For 7 crystals of space group P-3m1 that contain fluorine, VASP calculations at the PBEsol level give the elastic constant C44 and Young's modulus shown below.

```
crystal,C44 (GPa),Young's modulus (GPa)
SrCa2F6,45,99
Rb2GeF6,10,33
Ba2SrF6,29,73
K2GeF6,7,34
Sc3C2F,42,165
Lu2YF9,25,122
Cs2NaF3,17,26
```

Of all entries, SrCa2F6 has the highest elastic constant C44 (45 GPa) and K2GeF6 the lowest (7 GPa). The elastic constant C44 is mostly higher where the Young's modulus is higher. Against this tendency, the Young's modulus of K2GeF6 exceeds that of Cs2NaF3 (34 GPa against 26 GPa), while its elastic constant C44 is lower: 7 GPa against 17 GPa.